# Mean nearest-neighbour distance and density for a set of crystals that contain antimony

This table holds the mean nearest-neighbour distance and density of 11 crystals that contain antimony. All values were computed in SIESTA at the vdW-DF-cx level.

| crystal | structure | mean nearest-neighbour distance (Å) | density (g/cm³) |
|---|---|---|---|
| RuSbO3 | R3c | 2.095 | 7.79 |
| In2SbN | R3m | 2.369 | 6.21 |
| In3SbP2 | C222_1 | 2.622 | 5.04 |
| In2SbP | R3m | 2.643 | 5.19 |
| AlGa2Sb3 | C222_1 | 2.679 | 4.96 |
| AlGaInSb3 | Imm2 | 2.716 | 5.06 |
| Ga2InBi2Sb | P3m1 | 2.755 | 6.51 |
| In2SbAs | P4/mmm | 2.950 | 6.83 |
| SbTe4 | P4/mcc | 2.968 | 6.63 |
| LiSbTe2 | P-3m1 | 3.013 | 5.66 |
| KCdSb | P4/nmm | 3.169 | 4.78 |

The mean nearest-neighbour distances do not follow the densities in any clear way in these data. The mean nearest-neighbour distance is largest for KCdSb (3.169 Å) and smallest for RuSbO3 (2.095 Å).